### Calculation results for crystals that contain copper, maximum zone-centre phonon frequency without LO shift, density and volume per atom

Calculations with MACE-MPA-0 in MACE gave the maximum zone-centre phonon frequency without LO shift, density and volume per atom of 13 crystals that contain copper. These values are collected in the table. Mean atomic mass depends only on the formula. It is not a result of the calculations.

| crystal | max. phonon at Γ, no LO shift (cm⁻¹) | density (g/cm³) | mean atomic mass (u) | volume per atom (Å³) |
|---|---|---|---|---|
| Zn2Cd3CuO6 (P3m1) | 535.6 | 6.008 | 52.29 | 14.5 |
| La2CuAgGe4 (P-4m2) | 180.2 | 6.726 | 92.47 | 22.8 |
| CaGdCuO4 (I4mm) | 683.3 | 6.322 | 46.41 | 12.2 |
| MgCu4O5 (R-3m) | 464.5 | 6.230 | 35.85 | 9.6 |
| CoNiCu (I4mm) | 233.0 | 8.868 | 60.39 | 11.3 |
| AlCu2Ru (Heusler) | 268.2 | 8.145 | 63.79 | 13.0 |
| NiCuPd4Sn2 (Pmmm) | 192.9 | 10.391 | 98.17 | 15.7 |
| Ba2Cu2O3 (C2/m) | 739.8 | 4.864 | 64.25 | 21.9 |
| GaCdCuO3 (P3m1) | 464.2 | 7.054 | 48.95 | 11.5 |
| Cu3Ag3Sn2 (Pm) | 158.3 | 9.210 | 93.96 | 16.9 |
| Ti2Cu (I4/mmm) | 283.9 | 5.746 | 53.09 | 15.3 |
| HfCdCu2O4 (P-3m1) | 694.0 | 7.048 | 60.25 | 14.2 |
| Al5NiCuPt2 (P3m1) | 292.7 | 7.180 | 71.92 | 16.6 |

For NiCuPd4Sn2, the density is 10.391 g/cm³. No other crystal here reaches that. At the other end stands Ba2Cu2O3, with 4.864 g/cm³. Where the density is higher, the maximum zone-centre phonon frequency without LO shift is mostly lower.

HfCdCu2O4 is an exception. Its density is higher than that of Ti2Cu, 7.048 g/cm³ against 5.746 g/cm³. Yet its maximum zone-centre phonon frequency without LO shift is higher, 694.0 cm⁻¹ against 283.9 cm⁻¹. Compare HfCdCu2O4 and Al5NiCuPt2. Their density is close, at 7.048 g/cm³ and 7.180 g/cm³. Their maximum zone-centre phonon frequency without LO shift is far apart, at 694.0 cm⁻¹ and 292.7 cm⁻¹. The mean density is 8.813 g/cm³ for the 3 crystals that contain nickel. It is 6.735 g/cm³ for the remaining ones.